Calculated band gap and volume per atom for crystals of space group Imm2

This covers 12 crystals of space group Imm2. For each one the table gives band gap and volume per atom, calculated with r2SCAN in the unnamed code.

```json
[
  {"crystal": "Al2GaAs3", "band gap (eV)": 1.80, "volume per atom (Å³)": 22.850},
  {"crystal": "Zn2CdWO6", "band gap (eV)": 1.74, "volume per atom (Å³)": 14.997},
  {"crystal": "Y2Sc2In3N7", "band gap (eV)": 1.61, "volume per atom (Å³)": 12.887},
  {"crystal": "Sr2Ca2As2O", "band gap (eV)": 1.47, "volume per atom (Å³)": 25.148},
  {"crystal": "GaIn2P3", "band gap (eV)": 1.27, "volume per atom (Å³)": 23.803},
  {"crystal": "Cd5Se4S", "band gap (eV)": 1.09, "volume per atom (Å³)": 28.112},
  {"crystal": "Ag2GeTeS2", "band gap (eV)": 0.40, "volume per atom (Å³)": 25.280},
  {"crystal": "Hf2TiCN2", "band gap (eV)": 0.00, "volume per atom (Å³)": 11.253},
  {"crystal": "TiTaWC3", "band gap (eV)": 0.00, "volume per atom (Å³)": 10.498},
  {"crystal": "GeSb2Te3Se", "band gap (eV)": 0.00, "volume per atom (Å³)": 31.551},
  {"crystal": "TaNbN2", "band gap (eV)": 0.00, "volume per atom (Å³)": 10.826},
  {"crystal": "ScNb3Re2", "band gap (eV)": 0.00, "volume per atom (Å³)": 18.041}
]
```

In this set, volume per atom and band gap look unrelated.